The electron affinity, minimum direct gap and ionisation energy of 14 films with (001) faces were computed with HSE06@PBE. GPAW 26.7.0 was used for all runs, and the table shows the results. These calculations start from structures relaxed with a different method, PBEsol.

<table>
<tr><th>crystal</th><th>crystal structure</th><th>film</th><th>electron affinity (eV)</th><th>minimum direct gap (eV)</th><th>ionisation energy (eV)</th></tr>
<tr><td>PdPtSe4(001)</td><td>P2_1/c</td><td>8.9 Å</td><td>4.455</td><td>0.956</td><td>5.332</td></tr>
<tr><td>PbS(001)</td><td>rock salt</td><td>8.9 Å</td><td>3.269</td><td>1.403</td><td>4.672</td></tr>
<tr><td>InSe(001)</td><td>Pnnm</td><td>4.1 Å</td><td>3.903</td><td>1.920</td><td>5.704</td></tr>
<tr><td>GeSnO4(001)</td><td>P2_1/c</td><td>10.2 Å</td><td>6.033</td><td>2.625</td><td>8.659</td></tr>
<tr><td>BaSe(001)</td><td>rock salt</td><td>13.1 Å</td><td>2.107</td><td>2.721</td><td>4.828</td></tr>
<tr><td>GaN(001)</td><td>–</td><td>8 Å, Ga at the surface</td><td>3.985</td><td>2.900</td><td>5.360</td></tr>
<tr><td>ZnO(001)</td><td>rock salt</td><td>10.7 Å</td><td>3.967</td><td>3.790</td><td>6.498</td></tr>
<tr><td>TeO2(001)</td><td>P4_32_12</td><td>7.4 Å</td><td>2.463</td><td>4.495</td><td>6.957</td></tr>
<tr><td>CaMgO4(001)</td><td>P2_1/c</td><td>10.3 Å</td><td>1.021</td><td>5.064</td><td>5.953</td></tr>
<tr><td>CaSeO4(001)</td><td>I4_1/a</td><td>11.6 Å</td><td>3.462</td><td>5.504</td><td>8.966</td></tr>
<tr><td>HfO2(001)</td><td>I4_1/amd</td><td>7.8 Å</td><td>1.630</td><td>5.655</td><td>7.139</td></tr>
<tr><td>SiO2(001)</td><td>P4_12_12</td><td>10.6 Å</td><td>3.831</td><td>5.672</td><td>9.478</td></tr>
<tr><td>NaZnF3(001)</td><td>Pnma</td><td>8.1 Å</td><td>3.127</td><td>6.123</td><td>9.250</td></tr>
<tr><td>BaCl2(001)</td><td>Pnma</td><td>4.7 Å</td><td>1.637</td><td>7.203</td><td>8.762</td></tr>
</table>

At the top of the range in minimum direct gap is BaCl2(001), with 7.203 eV. At the bottom is PdPtSe4(001), with 0.956 eV. Crystals with a higher ionisation energy mostly have a larger minimum direct gap as well. Compare GeSnO4(001) with CaMgO4(001). The ionisation energy is 8.659 eV for GeSnO4(001) and 5.953 eV for CaMgO4(001). The minimum direct gap is 2.625 eV for GeSnO4(001) and 5.064 eV for CaMgO4(001), so it is smaller for the crystal with the higher ionisation energy. InSe(001) and BaSe(001) form one more exception. The ionisation energy is higher for InSe(001) (5.704 eV) than for BaSe(001) (4.828 eV). The minimum direct gap, however, is smaller for InSe(001). It is 1.920 eV, compared with 2.721 eV for BaSe(001). Of the crystals in the table, 4 contain selenium. They average 2.775 eV in minimum direct gap. The remaining crystals average 4.493 eV. Compare GeSnO4(001) (ionisation energy 8.659 eV, minimum direct gap 2.625 eV) with BaCl2(001) (ionisation energy 8.762 eV, minimum direct gap 7.203 eV). The ionisation energies nearly match, the minimum direct gaps do not.